## Table: lattice parameter c and formation energy for crystals of the WC type

Below are 9 crystals of the WC type with their lattice parameter c and formation energy, each calculated in VASP 6.6.1 using r2SCAN+rVV10.

```
crystal	c (Å)	formation energy (eV/atom)
CoPd	4.2236	0.087
BP	2.6112	0.954
CdS	3.4319	-0.544
NiMo	4.2672	0.213
InN	2.9157	0.371
TaN	2.8859	-1.430
FeNi	4.1131	0.015
CoCu	4.2338	0.114
AlCo	3.7873	-0.271
```

No clear trend links formation energy to lattice parameter c in this table. Of all entries, BP has the highest formation energy, 0.954 eV/atom, and TaN the lowest, -1.430 eV/atom.